# Exercise: surface energy and mean nearest-neighbour distance for films that contain molybdenum

The table lists the surface energy and mean nearest-neighbour distance of 8 films that contain molybdenum. All values were calculated with PET-MAD-S 1.6 in UPET.

```
crystal        crystal structure    film  surface energy (J/m²)  mean nearest-neighbour distance (Å)
NbMo2(100)                  Fmmm   4.8 Å                  3.116                               2.5847
RuMo(11-20)              WC type   8.3 Å                  2.840                               2.6108
NbMo(100)                   Cmmm  12.9 Å                  2.936                               2.7226
Ga5Mo2(100)               P4/mbm  13.7 Å                  1.652                               2.6122
W2MoSi6(110)                Fmmm   7.8 Å                  2.525                               2.4530
WMoB4(11-20)                 R3m   9.0 Å                  2.972                               1.9002
WMo2Si6(001)                C222  19.9 Å                  1.751                               2.5269
W2MoN3(11-20)              P-6m2   5.7 Å                  2.010                               2.0828
```

The mean nearest-neighbour distance ranges from 1.9002 Å for WMoB4(11-20) to 2.7226 Å for NbMo(100). In this table, knowing the surface energy does not tell us much about the mean nearest-neighbour distance. Compare NbMo(100) with WMoB4(11-20). The surface energy is almost equal, 2.936 J/m² and 2.972 J/m². But the mean nearest-neighbour distance is 2.7226 Å for NbMo(100) and 1.9002 Å for WMoB4(11-20).